Table of minimum direct gaps for crystals of three elements

With HSE06@PBE in GPAW, the minimum direct gaps were calculated for 7 crystals of three elements, and the table collects the results. Structural relaxation had been carried out separately, with PBEsol. Unlike the other columns, the mean atomic mass is fixed by the formula alone.

| crystal | mean atomic mass (u) | minimum direct gap (eV) |
|---|---|---|
| AlGa2As3 (Cm) | 65.2 | 1.5 |
| Zr3SiO8 (P2/m) | 35.8 | 4.7 |
| Sr2ClF3 (R3m) | 44.6 | 7.4 |
| AlGa4As5 (Imm2) | 68.0 | 1.4 |
| BaSnO3 (R-3) | 60.8 | 4.7 |
| SiSn3O8 (C2/m) | 42.7 | 3.1 |
| BaMg2F6 (P-3m1) | 33.3 | 8.1 |

Of the crystals listed, BaMg2F6 has the largest minimum direct gap, at 8.1 eV, and AlGa4As5 the smallest minimum direct gap, at 1.4 eV. Where the mean atomic mass is higher, the minimum direct gap is mostly smaller. The tendency does not hold for Sr2ClF3 and Zr3SiO8: the mean atomic mass of Sr2ClF3 is higher (44.6 u against 35.8 u), but its minimum direct gap, 7.4 eV, is larger than that of Zr3SiO8, 4.7 eV.